### Computed density of states near the Fermi level and work function for films with (001) faces

I computed the density of states near the Fermi level and work function of 16 films with (001) faces at the RPBE level with GPAW, and the table below summarizes the values. Prior to these calculations, the crystal structures were relaxed with PBE.

| crystal | crystal structure | film | DOS within 0.2 eV of the Fermi level (states/eV per atom) | work function (eV) |
|---|---|---|---|---|
| YBi(001) | rock salt | 19.0 Å | 0.12 | 3.9 |
| HfC(001) | rock salt | 14.0 Å | 0.14 | 4.0 |
| ZrTa2Si6(001) | C222 | 20.1 Å | 0.38 | 4.0 |
| NiSi(001) | Pnma | 14.1 Å | 0.43 | 4.4 |
| TiN(001) | rock salt | 10.6 Å | 0.43 | 2.7 |
| MgPb(001) | C2/m | 10.7 Å | 0.48 | 3.7 |
| Li3Mg2(001) | C2/m | 8.9 Å | 0.50 | 3.0 |
| PtSi(001) | Pnma | 6.0 Å | 0.52 | 4.7 |
| Nb4AlTe8(001) | F-43m | 16.9 Å | 0.53 | 4.7 |
| WSiGe(001) | Cmcm | 11.6 Å | 0.61 | 4.3 |
| Co2Cu(001) | C2/m | 11.3 Å | 0.95 | 4.3 |
| Fe2NiPt3(001) | P2/m | 19.8 Å | 1.00 | 5.0 |
| Co5Cu2(001) | – | 12 Å, Cu at the surface | 1.02 | 3.9 |
| CuF2(001) | P2_1/c | 4.7 Å | 1.04 | 7.3 |
| TiCoSi(001) | Pnma | 10.4 Å | 1.08 | 3.6 |
| Co(001) | – | 12 Å, Co at the surface | 1.20 | 3.7 |

Of the crystals in the table, CuF2(001) has the largest work function (7.3 eV) and TiN(001) the smallest (2.7 eV). Within this set, the density of states near the Fermi level and the work function vary without any evident connection.